Volume per atom and density computed for a set of crystals of space group Pmmn that contain nickel

Below are the volume per atom and density of 14 crystals of space group Pmmn that contain nickel. They were calculated with UPET, using PET-OMat-S. The column for mean atomic mass was derived from the chemical formula, not calculated.

| crystal | volume per atom (Å³) | density (g/cm³) | mean atomic mass (u) |
|---|---|---|---|
| NiIr | 12.79 | 16.286 | 125.46 |
| NiPtGe | 14.23 | 12.698 | 108.80 |
| NiAg2Sn | 17.03 | 9.584 | 98.29 |
| TaNi3 | 12.28 | 12.067 | 89.26 |
| NiCu2Sn | 13.81 | 9.153 | 76.12 |
| Ni3Mo | 11.80 | 9.567 | 68.01 |
| NbNi3 | 12.36 | 9.034 | 67.25 |
| NiGe | 13.26 | 8.225 | 65.66 |
| VNi4Mo | 11.84 | 8.923 | 63.61 |
| FeNi3 | 10.99 | 8.765 | 57.98 |
| FeNi | 11.23 | 8.466 | 57.27 |
| MnFeCoNi | 11.47 | 8.263 | 57.10 |
| VNi3 | 11.16 | 8.449 | 56.76 |
| TiNiSi2 | 13.62 | 4.961 | 40.68 |

At 16.286 g/cm³, NiIr showed the highest density of the table. TiNiSi2 showed the lowest density, at 4.961 g/cm³. Crystals with a higher density mostly had a higher mean atomic mass as well. One exception was FeNi: its density was higher than that of NiGe (8.466 g/cm³ against 8.225 g/cm³), yet its mean atomic mass was lower (57.27 u against 65.66 u). For VNi3 8.449 g/cm³, NbNi3 9.034 g/cm³, TaNi3 12.067 g/cm³, in which one element moved down its group, the density went up at every step.